# Crystals with the Heusler structure: calculated formation energy, Poisson's ratio and elastic constant C12

The table lists the formation energy, Poisson's ratio and elastic constant C12 of 10 crystals with the Heusler structure, calculated with PBEsol in VASP.

| crystal | formation energy (eV/atom) | Poisson's ratio | C12 (GPa) |
|---|---|---|---|
| KNa2As | -0.362 | 0.24 | 15.6 |
| Li2MgPb | -0.292 | 0.24 | 28.3 |
| LiMg2Pt | -0.599 | 0.29 | 63.5 |
| LiGa2Au | -0.336 | 0.41 | 78.5 |
| ScAlAg2 | -0.368 | 0.36 | 98.9 |
| LiZn2Ru | -0.067 | 0.35 | 114.1 |
| HfInCu2 | -0.208 | 0.32 | 117.2 |
| TiTaNb2 | 0.034 | 0.42 | 146.7 |
| TaV2W | -0.023 | 0.38 | 174.6 |
| PaInRu2 | -0.331 | 0.43 | 175.0 |

Values of the elastic constant C12 range from 15.6 GPa for KNa2As to 175.0 GPa for PaInRu2. Crystals with a higher elastic constant C12 tend to have a higher Poisson's ratio as well, though not without exceptions.

One departure from this is found for HfInCu2 compared with LiGa2Au. The elastic constant C12 is higher for HfInCu2 (117.2 GPa against 78.5 GPa), but the Poisson's ratio is lower (0.32 against 0.41). If the table is divided, the 4 crystals that contain lithium give a mean elastic constant C12 of 71.1 GPa, and the others give 121.3 GPa.